We calculated the Fermi velocity, volume per atom and density of 12 crystals that contain thorium with r2SCAN, using VASP. The results are collected in the table.

| crystal | structure | mean Fermi velocity (×10⁵ m/s) | volume per atom (Å³) | density (g/cm³) |
|---|---|---|---|---|
| ThCo2 | P6/mmm | 1.44 | 17.56 | 11.027 |
| ThFe2 | I4/mmm | 2.99 | 19.48 | 9.765 |
| ThCo2 | I4/mmm | 3.41 | 17.20 | 11.262 |
| ThZn2 | P6/mmm | 3.48 | 21.47 | 9.354 |
| ThLa | CsCl type | 3.57 | 34.29 | 8.982 |
| ThSi | CsCl type | 3.77 | 24.07 | 8.975 |
| ThCu2 | P6/mmm | 4.27 | 19.21 | 10.349 |
| ThPb | P4/mmm | 4.67 | 30.13 | 12.103 |
| ThPb | R-3m | 5.17 | 30.39 | 12.000 |
| ThSi2 | I4/mmm | 6.31 | 20.53 | 7.771 |
| ThSb | rock salt | 6.33 | 32.40 | 9.065 |
| ThIr | Cmcm | 6.46 | 23.49 | 14.997 |

The highest density in the table was found for ThIr, at 14.997 g/cm³. The lowest density was that of ThSi2, at 7.771 g/cm³. We found no clear connection between the density and the volume per atom of these crystals. We obtained density as mean atomic mass over volume per atom, taking u and Å³ and multiplying by 1.6605 to get g/cm³.